# Table of density of states near the Fermi level, degree of spin polarisation near the Fermi level and net spin moment per atom for crystals of space group P-3m1

Listed are 11 crystals of space group P-3m1 with their density of states near the Fermi level, degree of spin polarisation near the Fermi level and net spin moment per atom, each calculated with PBEsol in VASP 6.6.1.

| crystal | DOS within 0.2 eV of the Fermi level (states/eV per atom) | degree of spin polarisation (%) | net moment per atom (μB) |
|---|---|---|---|
| MnPdTe2 | 0.53 | 13 | 0.87 |
| CrNiTe2 | 0.65 | 35 | 0.66 |
| Fe2N3 | 0.41 | 38 | 0.86 |
| Co3Pd2 | 1.01 | 41 | 1.07 |
| Cr2MoN3 | 0.90 | 52 | 0.81 |
| CoPd | 0.81 | 55 | 1.05 |
| Li2CrO2 | 0.87 | 88 | 0.79 |
| LaSc2TiO6 | 0.46 | 90 | 0.10 |
| Rb2ZnCuCl6 | 0.41 | 97 | 0.10 |
| Sm2O3 | 2.50 | 100 | 2.00 |
| Nd2O3 | 2.51 | 100 | 1.20 |

- Where the net spin moment per atom is larger, the density of states near the Fermi level is mostly higher too.
- The tendency does not hold for MnPdTe2 and Li2CrO2: the net spin moment per atom of MnPdTe2 is larger (0.87 μB against 0.79 μB), but its density of states near the Fermi level, 0.53 states/eV per atom, is lower than that of Li2CrO2, 0.87 states/eV per atom.
- The 4 crystals that contain oxygen have a mean density of states near the Fermi level of 1.58 states/eV per atom, the others one of 0.67 states/eV per atom.